The following values of work function and density of states near the Fermi level were calculated for 11 films that contain cobalt with PW91, using SIESTA 5.4.2. Prior to these calculations, the structures were relaxed with PBEsol.

```json
[
  {"crystal": "Al5CoNi2Rh2(100)", "crystal structure": "C2/m", "film": "17.6 Å", "work function (eV)": 4.12, "DOS within 0.2 eV of the Fermi level (states/eV per atom)": 0.47},
  {"crystal": "CoCuAg2(010)", "crystal structure": "C2/m", "film": "5.4 Å", "work function (eV)": 4.06, "DOS within 0.2 eV of the Fermi level (states/eV per atom)": 0.93},
  {"crystal": "CoNiB2(100)", "crystal structure": "C2/m", "film": "7.2 Å", "work function (eV)": 4.78, "DOS within 0.2 eV of the Fermi level (states/eV per atom)": 0.61},
  {"crystal": "Al2CoRu(110)", "crystal structure": "P4/mmm", "film": "8.2 Å", "work function (eV)": 4.63, "DOS within 0.2 eV of the Fermi level (states/eV per atom)": 0.92},
  {"crystal": "Mn2CoNi(110)", "crystal structure": "P4/mmm", "film": "4.0 Å", "work function (eV)": 4.41, "DOS within 0.2 eV of the Fermi level (states/eV per atom)": 1.17},
  {"crystal": "CoPtO2(11-20)", "crystal structure": "R-3m", "film": "4.2 Å", "work function (eV)": 4.59, "DOS within 0.2 eV of the Fermi level (states/eV per atom)": 0.87},
  {"crystal": "ZrTiCo2(110)", "crystal structure": "–", "film": "8 Å, Zr at the surface", "work function (eV)": 3.11, "DOS within 0.2 eV of the Fermi level (states/eV per atom)": 0.76},
  {"crystal": "CoPtSiGe(100)", "crystal structure": "Pmn2_1", "film": "7.0 Å", "work function (eV)": 4.61, "DOS within 0.2 eV of the Fermi level (states/eV per atom)": 0.65},
  {"crystal": "BaCo2As2(101)", "crystal structure": "I4/mmm", "film": "11.1 Å", "work function (eV)": 3.64, "DOS within 0.2 eV of the Fermi level (states/eV per atom)": 0.81},
  {"crystal": "InFeCo2(110)", "crystal structure": "Heusler", "film": "8.3 Å", "work function (eV)": 4.36, "DOS within 0.2 eV of the Fermi level (states/eV per atom)": 0.91},
  {"crystal": "HfCo2Si2(100)", "crystal structure": "I4/mmm", "film": "7.4 Å", "work function (eV)": 4.34, "DOS within 0.2 eV of the Fermi level (states/eV per atom)": 0.97}
]
```

The density of states near the Fermi level varies without clear dependence on the work function in this table. Of the crystals listed, Mn2CoNi(110) has the highest density of states near the Fermi level (1.17 states/eV per atom) and Al5CoNi2Rh2(100) the lowest density of states near the Fermi level (0.47 states/eV per atom).